## Poisson's ratio, elastic constant C44 and elastic constant C11 across a set of crystals of space group R3m that contain oxygen

Below are the Poisson's ratio, elastic constant C44 and elastic constant C11 of 11 crystals of space group R3m that contain oxygen. All values were calculated with rigid-ion Morse using LAMMPS.

```
crystal    Poisson's ratio  C44 (GPa)  C11 (GPa)
ScZnAlO4             0.340      78.00     295.14
CaZnFe4O8            0.344      51.42     278.21
Sc2ZnO4              0.351      70.51     276.87
CaMgFe4O8            0.345      47.65     268.97
MgSc2O4              0.355      64.96     264.66
Mg3Al2O6             0.415      34.81     216.37
MgZn4O5              0.385      31.44     216.35
Mg2Zn5O7             0.385      30.78     212.41
Mg2Zn3O5             0.385      29.93     207.44
Mg3Zn4O7             0.385      29.71     206.15
MgCoO2               0.379      27.63     183.27
```

The elastic constant C11 is highest for ScZnAlO4 and lowest for MgCoO2, with values of 295.14 GPa and 183.27 GPa. On the whole, the elastic constant C11 follows the elastic constant C44 upward, although some crystals may not fit the trend. Sc2ZnO4 and CaZnFe4O8 go against this. The elastic constant C44 of Sc2ZnO4 is higher (70.51 GPa versus 51.42 GPa), but its elastic constant C11, 276.87 GPa, is lower than the 278.21 GPa of CaZnFe4O8.